Here are the electron affinity and ionisation energy I calculated for 8 films with (11-20) faces, using HSE06 as implemented in VASP 6.6.1. I should add that the structures used here had already been relaxed with PBEsol.

```
crystal            crystal structure                   film  electron affinity (eV)  ionisation energy (eV)
Zn3CdHgS5(11-20)                 R3m                  7.8 Å                    3.88                    6.61
GaInSbAs(11-20)                 P3m1                  6.5 Å                    4.16                    5.42
AlIn2SbAs2(11-20)               P3m1                  6.5 Å                    4.46                    5.39
AlGaSbAs(11-20)                  R3m                  8.4 Å                    3.85                    5.29
In3SbAs2(11-20)                 P3m1                  8.8 Å                    3.77                    5.17
Ge3TeSeS(11-20)                 P3m1                  5.9 Å                    4.02                    4.87
KScO2(11-20)                    R-3m                  4.8 Å                    1.24                    4.51
KZnP(11-20)                        –  8 Å, K at the surface                    2.09                    4.26
```

The electron affinity follows the ionisation energy fairly well, in the sense that crystals whose ionisation energy is higher mostly have a larger electron affinity too. Zn3CdHgS5(11-20) and AlIn2SbAs2(11-20) go against the trend. With an ionisation energy of 6.61 eV, Zn3CdHgS5(11-20) lies above AlIn2SbAs2(11-20) at 5.39 eV, while its electron affinity is smaller, at 3.88 eV against 4.46 eV. No crystal in the table has an electron affinity above that of AlIn2SbAs2(11-20), which is 4.46 eV, or below that of KScO2(11-20), which is 1.24 eV.